The table lists the Fermi velocity and density of states near the Fermi level of 20 crystals of space group R-3m. All values were calculated with rev-vdW-DF2 in VASP 6.6.1.

| crystal | mean Fermi velocity (×10⁵ m/s) | DOS within 0.2 eV of the Fermi level (states/eV per atom) |
|---|---|---|
| ScCl | 0.905 | 1.83 |
| LaCl | 1.098 | 1.71 |
| FeCl2 | 1.497 | 0.81 |
| CuCl2 | 1.510 | 1.11 |
| AuO2 | 2.236 | 0.81 |
| PdBr2 | 2.326 | 1.64 |
| CoI2 | 2.790 | 0.75 |
| TiS2 | 2.961 | 0.16 |
| VS2 | 3.081 | 0.73 |
| AlCo | 3.534 | 0.89 |
| Sc2GeS | 4.314 | 0.33 |
| NbS2 | 4.374 | 0.59 |
| Ca2N | 4.521 | 0.31 |
| WS2 | 4.542 | 0.35 |
| TaGe | 4.916 | 0.74 |
| HfTe2 | 4.924 | 0.28 |
| TaSe2 | 5.019 | 0.55 |
| TaS2 | 5.232 | 0.49 |
| PdTe | 7.394 | 0.53 |
| AlSb | 10.550 | 0.46 |

Of all the crystals, ScCl has the highest density of states near the Fermi level (1.83 states/eV per atom). TiS2 has the lowest density of states near the Fermi level (0.16 states/eV per atom). The Fermi velocity and the density of states near the Fermi level tend to move in opposite directions. A crystal with a higher Fermi velocity usually has a lower density of states near the Fermi level. Compare TaSe2 with TiS2. The Fermi velocity is higher for TaSe2 (5.019 ×10⁵ m/s) than for TiS2 (2.961 ×10⁵ m/s). But the density of states near the Fermi level of TaSe2 (0.55 states/eV per atom) is higher than that of TiS2 (0.16 states/eV per atom). We can follow one element down its group: VS2 0.73 states/eV per atom, NbS2 0.59 states/eV per atom, TaS2 0.49 states/eV per atom. The density of states near the Fermi level drops from each crystal to the next. The 4 crystals that contain chlorine have a mean density of states near the Fermi level of 1.36 states/eV per atom. For the rest, the mean is 0.60 states/eV per atom.